None of the numbers in this table were measured. They are the minimum direct gap, ionisation energy and electron affinity of 7 single layers that contain bromine, computed with PBE0@PBE in GPAW 26.7.0. Before these calculations, each structure was relaxed with another method, PBE+D3(BJ).

| crystal | minimum direct gap (eV) | ionisation energy (eV) | electron affinity (eV) |
|---|---|---|---|
| LiBiBr2Cl2 | 4.821 | 7.66 | 3.06 |
| Mg2SnBr6 | 4.761 | 7.19 | 2.83 |
| BiSbBr6 | 4.101 | 7.65 | 3.64 |
| AuBr | 3.631 | 6.31 | 2.68 |
| AgSbBr4 | 3.450 | 7.43 | 3.98 |
| GaSBr | 3.125 | 7.32 | 4.31 |
| Sn2BrN | 1.642 | 5.85 | 4.40 |

The minimum direct gap and the electron affinity are broadly linked in an inverse way, in that crystals with a larger minimum direct gap mostly show a smaller electron affinity. One exception is LiBiBr2Cl2. Its minimum direct gap of 4.821 eV is larger than the 3.631 eV of AuBr, but its electron affinity, at 3.06 eV, is larger than that of AuBr, at 2.68 eV. Of all the crystals in the table, LiBiBr2Cl2 has the largest minimum direct gap, at 4.821 eV, and Sn2BrN has the smallest, at 1.642 eV.